Single layers: calculated electron affinity, ionisation energy and minimum direct gap

For 9 single layers I calculated the electron affinity, ionisation energy and minimum direct gap with PBE0@PBE in GPAW. The results are in the table that follows. I did not relax the structures in this step. They had been relaxed with r2SCAN beforehand.

| crystal | electron affinity (eV) | ionisation energy (eV) | minimum direct gap (eV) |
|---|---|---|---|
| GaS | 3.1 | 7.08 | 4.353 |
| WTe2 | 3.2 | 5.21 | 2.040 |
| AlSe | 3.3 | 6.63 | 4.075 |
| Sn3BiSb5Te12 | 3.9 | 5.38 | 1.574 |
| Pb3BiSb5Te12 | 3.9 | 5.71 | 1.945 |
| BaSb2Te4 | 4.1 | 5.99 | 2.289 |
| BaBi2Te4 | 4.2 | 6.40 | 2.453 |
| PtSnSe4 | 4.2 | 6.38 | 2.504 |
| BaIn2Te4 | 4.6 | 6.39 | 2.025 |

Of all entries, GaS shows the largest minimum direct gap (4.353 eV), while Sn3BiSb5Te12 shows the smallest minimum direct gap (1.574 eV). Sorting the table by minimum direct gap puts most crystals in a similar order by ionisation energy, so a larger minimum direct gap usually means a higher ionisation energy. I find that WTe2 and Pb3BiSb5Te12 break the tendency. WTe2 has the larger minimum direct gap (2.040 eV to 1.945 eV), while its ionisation energy, 5.21 eV, is lower than that of Pb3BiSb5Te12, 5.71 eV. BaSb2Te4 and BaIn2Te4 do not follow the tendency either. With 2.289 eV against 2.025 eV, BaSb2Te4 has the larger minimum direct gap, but its ionisation energy is lower, at 5.99 eV compared with 6.39 eV for BaIn2Te4. The 6 crystals that contain tellurium have a mean minimum direct gap of 2.054 eV. For the others the mean is 3.644 eV.